**Crystals that contain arsenic: minimum direct gaps**

For 16 crystals that contain arsenic, we calculated the minimum direct gaps with revTPSS in VASP 6.6.1, and the results are collected in the table below. Prior to these calculations, all structures were relaxed with PBEsol. Mean atomic masses were taken from the formulas and are not results of the calculations.

\begin{tabular}{lrr}
\hline
crystal & minimum direct gap (eV) & mean atomic mass (u) \\
\hline
Al2AsN (Cm) & 1.82 & 35.72 \\
KMgAs (P6\_3mc) & 0.51 & 46.11 \\
Al5As4P (R3m) & 2.30 & 46.56 \\
Al3In2AsP4 (R3m) & 1.83 & 50.94 \\
AlAs (wurtzite) & 1.98 & 50.95 \\
Al4SbAs2P (R3m) & 0.90 & 51.31 \\
Rb2AgAsO4 (P2\_1/m) & 1.60 & 52.22 \\
AlGa4As2P3 (Cm) & 1.67 & 54.86 \\
Al5SbAs4 (Cm) & 1.25 & 55.64 \\
Ga2AsN (Cm) & 0.48 & 57.09 \\
Ga4InAs2P3 (Cm) & 1.11 & 63.65 \\
GaAs (zinc blende) & 0.56 & 72.32 \\
NaAsTeSe (P3m1) & 0.70 & 76.12 \\
GaIn2As2P (Cm) & 0.33 & 80.03 \\
In3AsP2 (P3m1) & 0.35 & 80.22 \\
In2AsP (P3m1) & 0.32 & 83.88 \\
\hline
\end{tabular}

With few exceptions, the minimum direct gap is smaller where the mean atomic mass is higher. For AlGa4As2P3 and KMgAs, the trend does not hold: the mean atomic mass is 54.86 u for AlGa4As2P3 and 46.11 u for KMgAs, whereas the minimum direct gap is 1.67 eV and 0.51 eV, respectively, so the minimum direct gap of AlGa4As2P3 is larger. A further exception is NaAsTeSe compared with Ga2AsN: its mean atomic mass is higher (76.12 u against 57.09 u), yet its minimum direct gap is larger (0.70 eV against 0.48 eV). At 2.30 eV, the minimum direct gap of Al5As4P is the largest in the table. That of In2AsP, 0.32 eV, is the smallest. Although their mean atomic masses are almost equal, 50.95 u for AlAs and 51.31 u for Al4SbAs2P, the minimum direct gaps differ markedly: 1.98 eV against 0.90 eV.